## A survey of maximum shift of a host atom and outward shift of the neighbours in point defects in crystals that contain zinc

The table below lists the maximum shift of a host atom and outward shift of the neighbours of 12 point defects in crystals that contain zinc, all calculated with PET-OMat-S+D3(BJ) in UPET.

```
crystal	crystal structure	defect	max. shift of a host atom (Å)	mean outward shift of neighbours (Å)
Zn3Hg3TeSe5	P3m1	Hg vacancy (next to 1 Se and 3 Te), cell of 35 atoms	0.48	-0.459
MgZn2Te3	Imm2	Te vacancy (next to 2 Mg and 2 Zn), cell of 29 atoms	0.94	-0.364
ZnCd5S6	P3m1	S vacancy (site 3 of 6), cell of 47 atoms	0.47	-0.303
Zn2CdSe3	P3m1	Cd vacancy (site 1 of 2), cell of 47 atoms	0.31	-0.293
Zn3Se2S	P3m1	Se vacancy (site 2 of 2), cell of 23 atoms	0.75	-0.254
MgZnSe2	P6_3mc	Se vacancy (next to 1 Mg and 3 Zn), cell of 31 atoms	0.85	-0.154
MgZnCd3Te5	R3m	Zn-on-Cd antisite (site 1 of 3), cell of 30 atoms	0.18	-0.145
ZnSnN2	R3m	N vacancy (next to 3 Sn and 1 Zn), cell of 27 atoms	0.12	-0.063
MgZn5O6	P3m1	Mg-on-Zn antisite (site 1 of 5), cell of 36 atoms	0.05	-0.018
ZnGeP2	I-42d	Zn-on-Ge antisite, cell of 32 atoms	0.07	0.001
MgZnSi2N4	Pc	Mg vacancy, cell of 31 atoms	0.20	0.119
MgZn3O4	P3m1	Mg vacancy, −2% biaxial strain in the (0001) plane, cell of 31 atoms	0.16	0.149
```

Of the crystals in the table, the Te vacancy in MgZn2Te3 has the largest maximum shift of a host atom, at 0.94 Å, and the Mg-on-Zn antisite in MgZn5O6 the smallest, at 0.05 Å. The outward shift of the neighbours and the maximum shift of a host atom broadly run against each other: where the outward shift of the neighbours is larger, the maximum shift of a host atom is usually smaller.

One exception is the Se vacancy in MgZnSe2: its outward shift of the neighbours of -0.154 Å is larger than that of the S vacancy in ZnCd5S6 (-0.303 Å), but its maximum shift of a host atom, 0.85 Å, is larger than the 0.47 Å of the S vacancy in ZnCd5S6. For the 4 crystals that contain selenium, the maximum shift of a host atom averages 0.60 Å. The other crystals in the table average 0.27 Å.